Below you'll find the minimum direct gaps of 14 crystals that contain gallium. Everything was calculated in VASP at the HSE03 level. The atomic positions and cells were relaxed with PBE first. The mean atomic mass follows directly from the chemical formula, so no calculation was needed for it.

| crystal | structure | mean atomic mass (u) | minimum direct gap (eV) |
|---|---|---|---|
| MgGa2SiO6 | P-6m2 | 28.78 | 1.8 |
| GaAl3As4 | R3m | 56.29 | 1.7 |
| YGa2InO6 | R3 | 43.92 | 3.7 |
| Ga2InN3 | Imm2 | 49.38 | 1.5 |
| Y3GaIn2N6 | P4mm | 54.18 | 1.2 |
| Sc2Al3GaN6 | C2/m | 27.05 | 2.8 |
| ScGaN2 | R-3m | 35.67 | 3.7 |
| Ga2AsP | P3m1 | 61.34 | 1.4 |
| GaAlAs2 | Pmn2_1 | 61.64 | 1.6 |
| Ga2O3 | R-3c | 37.49 | 4.0 |
| Ga5InAs6 | Cm | 76.08 | 0.6 |
| GaAlSb2 | Pmn2_1 | 85.06 | 1.1 |
| GaAs | zinc blende | 72.32 | 0.9 |
| GaN | wurtzite | 41.87 | 2.7 |

The largest minimum direct gap in the table belongs to Ga2O3, at 4.0 eV, and the smallest to Ga5InAs6, at 0.6 eV. Mean atomic mass and minimum direct gap mostly pull in opposite directions in this table. One exception is YGa2InO6 against MgGa2SiO6: YGa2InO6 has the higher mean atomic mass (43.92 u versus 28.78 u), but its minimum direct gap is larger, 3.7 eV versus 1.8 eV. Calculations like these don't tell us whether all of these crystals can actually be made. Some of them exist only on paper.